## Crystals of space group Amm2: densities of states near the Fermi level

Calculations with PBE in CP2K give the densities of states near the Fermi level of the 8 crystals of space group Amm2 listed here. The geometries come from an earlier relaxation with PBEsol. Mean atomic masses are given for reference. They follow from the chemical formulas and are not results of the calculations.

| crystal | mean atomic mass (u) | DOS within 0.2 eV of the Fermi level (states/eV per atom) |
|---|---|---|
| Si4Ge3C | 42.78 | 0.12 |
| WGeO5 | 48.07 | 0.12 |
| WMo4C5 | 62.77 | 0.20 |
| Ni2Pd4Si3 | 69.70 | 0.23 |
| NiCu3Ag2Sn2 | 87.81 | 0.40 |
| Pd3PtRu2Si3 | 88.97 | 0.55 |
| Au2SiSbP | 114.95 | 0.39 |
| PtIr3Ru2Si3 | 117.57 | 0.77 |

Crystals with a higher density of states near the Fermi level tend to have a higher mean atomic mass as well. NiCu3Ag2Sn2 and Au2SiSbP go against this tendency. The density of states near the Fermi level of NiCu3Ag2Sn2 is higher (0.40 states/eV per atom against 0.39 states/eV per atom), while its mean atomic mass is lower: 87.81 u against 114.95 u.